Point defects in crystals that contain manganese: distance to the site's neighbours, change in volume per atom and substitution energy

Table 1 lists the distance to the site's neighbours, change in volume per atom and substitution energy of 12 point defects in crystals that contain manganese, calculated at the PET-OMat-S level with UPET 0.3.1.

```json
[
  {"crystal": "CaMnBiAs", "crystal structure": "I4/mmm", "defect": "Ni-doped, +3% biaxial strain in the (001) plane, cell of 40 atoms", "mean distance to neighbours (Å)": 2.456, "change in volume (%)": -0.64, "substitution energy (eV)": -0.54},
  {"crystal": "Mn2HgSn", "crystal structure": "Pmmm", "defect": "Zn-doped, cell of 32 atoms", "mean distance to neighbours (Å)": 2.846, "change in volume (%)": -1.89, "substitution energy (eV)": -0.30},
  {"crystal": "Mn3Al10", "crystal structure": "P6_3/mmc", "defect": "Fe-doped, cell of 26 atoms", "mean distance to neighbours (Å)": 2.612, "change in volume (%)": -0.45, "substitution energy (eV)": -0.13},
  {"crystal": "MgMnTeSe", "crystal structure": "Cm", "defect": "Ga-doped, cell of 32 atoms", "mean distance to neighbours (Å)": 2.936, "change in volume (%)": 0.71, "substitution energy (eV)": -0.08},
  {"crystal": "Mn3PdTe4", "crystal structure": "C2/m", "defect": "Ni-doped, cell of 32 atoms", "mean distance to neighbours (Å)": 2.792, "change in volume (%)": -1.38, "substitution energy (eV)": -0.01},
  {"crystal": "MnAl", "crystal structure": "P4/mmm", "defect": "Fe-doped, cell of 32 atoms", "mean distance to neighbours (Å)": 2.652, "change in volume (%)": -0.37, "substitution energy (eV)": 0.03},
  {"crystal": "CaMn2Sb2", "crystal structure": "P-3m1", "defect": "Bi-doped, cell of 30 atoms", "mean distance to neighbours (Å)": 2.819, "change in volume (%)": 0.24, "substitution energy (eV)": 0.50},
  {"crystal": "MnFe6Co", "crystal structure": "P4/mmm", "defect": "Cu-doped, cell of 32 atoms", "mean distance to neighbours (Å)": 2.486, "change in volume (%)": -0.10, "substitution energy (eV)": 0.72},
  {"crystal": "MnGaGe", "crystal structure": "P4/nmm", "defect": "Sn-doped, cell of 24 atoms", "mean distance to neighbours (Å)": 2.783, "change in volume (%)": 2.41, "substitution energy (eV)": 0.80},
  {"crystal": "VMn2Al", "crystal structure": "Heusler", "defect": "Zn-doped, cell of 32 atoms", "mean distance to neighbours (Å)": 2.524, "change in volume (%)": 0.18, "substitution energy (eV)": 1.16},
  {"crystal": "Na2Mn2AsP", "crystal structure": "P4mm", "defect": "Sb-doped, cell of 24 atoms", "mean distance to neighbours (Å)": 2.611, "change in volume (%)": 5.23, "substitution energy (eV)": 1.31},
  {"crystal": "MnS", "crystal structure": "R-3m", "defect": "Sb-doped, cell of 28 atoms", "mean distance to neighbours (Å)": 2.682, "change in volume (%)": 10.04, "substitution energy (eV)": 2.00}
]
```

With few exceptions, the substitution energy is higher where the change in volume per atom is larger. For Ga-doped MgMnTeSe and Cu-doped MnFe6Co, the trend does not hold: the change in volume per atom is 0.71 % for Ga-doped MgMnTeSe and −0.10 % for Cu-doped MnFe6Co, whereas the substitution energy is −0.08 eV and 0.72 eV, respectively, so the substitution energy of Ga-doped MgMnTeSe is lower. At 2.00 eV, the substitution energy of Sb-doped MnS is the highest in the table. That of Ni-doped CaMnBiAs, −0.54 eV, is the lowest.